**Crystals that contain nitrogen: density, minimum direct gap and volume per atom**

We calculate the density, minimum direct gap and volume per atom of 20 crystals that contain nitrogen with PBE+D3 in CP2K and collect the values in the table below. We obtain the mean atomic mass from the formula, not from the calculations.

| crystal | density (g/cm³) | mean atomic mass (u) | minimum direct gap (eV) | volume per atom (Å³) |
|---|---|---|---|---|
| BN (wurtzite) | 3.474 | 12 | 8.2 | 5.9 |
| Si2N2O (Cmc2_1) | 2.781 | 20 | 5.8 | 12.0 |
| AlNO4 (P2_1) | 2.598 | 17 | 5.5 | 11.2 |
| Si3N4 (P6_3/m) | 3.156 | 20 | 4.4 | 10.5 |
| MgSiN2 (I-42d) | 3.109 | 20 | 3.9 | 10.7 |
| AlB5N6 (P-62m) | 2.300 | 14 | 3.4 | 9.9 |
| Si3N4 (Fd-3m) | 3.979 | 20 | 3.4 | 8.4 |
| Al6GaN7 (R3m) | 3.666 | 24 | 3.3 | 10.7 |
| AlB5N6 (Amm2) | 2.266 | 14 | 3.1 | 10.1 |
| Ga3AlN4 (Pm) | 5.321 | 37 | 2.2 | 11.4 |
| GaAlN2 (P4/mmm) | 5.739 | 31 | 2.1 | 9.0 |
| Al2GaInN4 (I-4) | 5.105 | 37 | 2.1 | 12.0 |
| GaN (wurtzite) | 5.932 | 42 | 1.7 | 11.7 |
| MgAl2N2 (R-3m) | 3.132 | 21 | 1.7 | 11.3 |
| MgGa2N2 (R-3m) | 5.365 | 38 | 1.5 | 11.9 |
| AlBPN (P3m1) | 3.006 | 21 | 1.4 | 11.4 |
| MgGe2PbN4 (Cm) | 6.247 | 54 | 1.2 | 14.4 |
| Ga4InN5 (I-4m2) | 6.163 | 46 | 0.9 | 12.5 |
| AlGaInN3 (P3m1) | 5.549 | 42 | 0.7 | 12.6 |
| B2PN (P-4m2) | 3.192 | 17 | 0.5 | 8.7 |

- The table shows a tendency for the mean atomic mass to increase with the density.
- Compare BN with Si2N2O: BN has the higher density (3.474 g/cm³ versus 2.781 g/cm³) but the lower mean atomic mass (12 u versus 20 u).
- Why is Si2N2O less dense despite its heavier atoms? Each atom of Si2N2O occupies 12.0 Å³, while an atom of BN occupies 5.9 Å³, and this larger volume outweighs the higher mass.
- We split the table: the 8 crystals that contain gallium average 5.355 g/cm³ in density, the others 3.270 g/cm³.